# Computed values of density, minimum direct gap and mean nearest-neighbour distance, crystals that contain germanium

The table below lists 20 crystals that contain germanium with their density, minimum direct gap and mean nearest-neighbour distance. All values were calculated with PBE in the unnamed plane-wave code.

| crystal | density (g/cm³) | minimum direct gap (eV) | mean nearest-neighbour distance (Å) |
|---|---|---|---|
| MgGeSb2 (Pna2_1) | 4.36 | 0.244 | 2.710 |
| Si14GeSn (P-42m) | 2.83 | 0.331 | 2.392 |
| SiGe2 (P-3m1) | 4.25 | 0.526 | 2.427 |
| Si2Ge (I-4m2) | 3.33 | 0.614 | 2.398 |
| YNbSiGeS8 (I-4m2) | 3.34 | 0.715 | 2.273 |
| Ge3Sn3N8 (Cc) | 5.47 | 0.982 | 1.909 |
| PbGeO3 (R32) | 8.09 | 1.014 | 2.060 |
| Sc2Ge2Te5 (Cm) | 5.46 | 1.086 | 2.842 |
| Hf5GeN8 (Pm) | 8.19 | 1.352 | 2.009 |
| HfTiGe2O6 (P4/mmm) | 6.04 | 1.525 | 2.113 |
| ZnGeN2 (Pna2_1) | 5.87 | 1.657 | 1.920 |
| Ti2ZnGeO6 (R3) | 4.81 | 1.994 | 1.934 |
| Mg2WGeO6 (R3) | 5.82 | 2.055 | 1.991 |
| Hf3GeO8 (P2/m) | 8.43 | 2.431 | 2.018 |
| Ge2N2O (Cmc2_1) | 4.40 | 2.686 | 1.806 |
| ZrHfGe2O8 (C222) | 5.89 | 2.808 | 1.951 |
| SiGeSnO6 (P1) | 3.82 | 2.978 | 1.715 |
| Si6GeC7 (R3m) | 3.59 | 3.097 | 1.901 |
| Mg4SiGeO8 (I-4) | 3.20 | 3.601 | 1.792 |
| MgSi2GeO7 (C2) | 3.77 | 3.860 | 1.696 |

In most cases, the crystal with the larger mean nearest-neighbour distance has the smaller minimum direct gap. This does not hold for Hf3GeO8 and Ge3Sn3N8. The mean nearest-neighbour distance of Hf3GeO8 is larger (2.018 Å against 1.909 Å), but its minimum direct gap of 2.431 eV is larger than the 0.982 eV of Ge3Sn3N8.

The 10 crystals that contain oxygen have a mean minimum direct gap of 2.495 eV, while the others average 1.060 eV. Of all crystals here, MgGeSb2 comes out with the smallest minimum direct gap, 0.244 eV. At the other end is MgSi2GeO7, with 3.860 eV.